Point defects in crystals that contain titanium: defect formation energy, outward shift of the neighbours and maximum shift of a host atom

Calculations with PET-MAD-S 1.6 in UPET supplied the defect formation energy, outward shift of the neighbours and maximum shift of a host atom shown for the 7 point defects in crystals that contain titanium in this table.

```
crystal    crystal structure                                                           defect  defect formation energy (eV)  mean outward shift of neighbours (Å)  max. shift of a host atom (Å)
TiNbW2Si4               Pmm2  Ti-on-W antisite (next to 4 Nb, 6 Si and 2 W), cell of 32 atoms                         −1.12                                   0.0                            0.1
Ti2C                   Fd-3m                                     Ti vacancy, cell of 23 atoms                          4.91                                   0.1                            0.1
ZrTi3Si8                  Cm                       Ti vacancy (site 1 of 2), cell of 23 atoms                          3.63                                   0.0                            0.1
TiTaNbN3                Pmm2                                     Ta vacancy, cell of 23 atoms                          4.20                                   0.1                            0.1
TiIrO4                  Cmmm                                     Ti vacancy, cell of 23 atoms                         10.14                                   0.2                            0.2
TiMoN2                 P-3m1                                     Mo vacancy, cell of 35 atoms                          0.44                                   0.1                            0.3
Ti5Nb3Si8               Cmmm       Nb vacancy (next to 2 Nb, 8 Si and 2 Ti), cell of 31 atoms                          1.25                                  −0.1                            0.4
```

Sorting the table by outward shift of the neighbours shows the defect formation energy changing in the same direction in most cases, if not in all. Among the crystals that break the pattern are the Mo vacancy in TiMoN2 and the Ti vacancy in ZrTi3Si8, where a larger outward shift of the neighbours for the Mo vacancy in TiMoN2 (0.1 Å against 0.0 Å) goes with a lower defect formation energy (0.44 eV against 3.63 eV). Separating out the 3 crystals that contain silicon gives a mean defect formation energy of 1.25 eV for that group and 4.92 eV for the remainder. At 10.14 eV, the defect formation energy of the Ti vacancy in TiIrO4 is the highest listed, whereas that of the Ti-on-W antisite in TiNbW2Si4, at −1.12 eV, is the lowest.